We calculated the lattice parameter b and mean nearest-neighbour distance of 12 crystals of space group Pm that contain silicon with LDA as implemented in Quantum ESPRESSO 7.5, and the values are collected in the table. Not all of the crystals considered here are known to be accessible in practice, since some exist only on paper, and calculations of this kind do not settle the question.

```
crystal	b (Å)	mean nearest-neighbour distance (Å)
NbSiC2	3.1764	1.92
ZrHfTi2Si4	3.6639	2.50
Si5GeN8	2.9199	1.73
ZrHfNi2Si4	3.8092	2.42
HfSi2N4	3.0393	1.77
HfSiC2	3.2186	1.94
ZrHfV2Si4	3.6537	2.47
ZrHfTa2Si4	3.7219	2.51
SiGePb2O8	3.0589	1.91
NiPd2PtSi4	3.4615	2.35
ZrTiNi2Si4	3.7734	2.40
NiPt2IrSi4	3.4847	2.36
```

On the whole, the lattice parameter b and the mean nearest-neighbour distance rose together: crystals whose lattice parameter b was larger mostly also had a larger mean nearest-neighbour distance. The trend was broken by ZrHfNi2Si4 and ZrHfTi2Si4: although the lattice parameter b was larger for ZrHfNi2Si4 (3.8092 Å) than for ZrHfTi2Si4 (3.6639 Å), the mean nearest-neighbour distance of ZrHfNi2Si4 was smaller, at 2.42 Å against 2.50 Å. An additional deviation was observed between ZrTiNi2Si4 and ZrHfV2Si4. Compared with ZrHfV2Si4, ZrTiNi2Si4 showed a larger lattice parameter b (3.7734 Å against 3.6537 Å), while its mean nearest-neighbour distance was smaller (2.40 Å against 2.47 Å). The 5 crystals that contain zirconium had a mean lattice parameter b of 3.7244 Å, compared with 3.1942 Å for the remainder.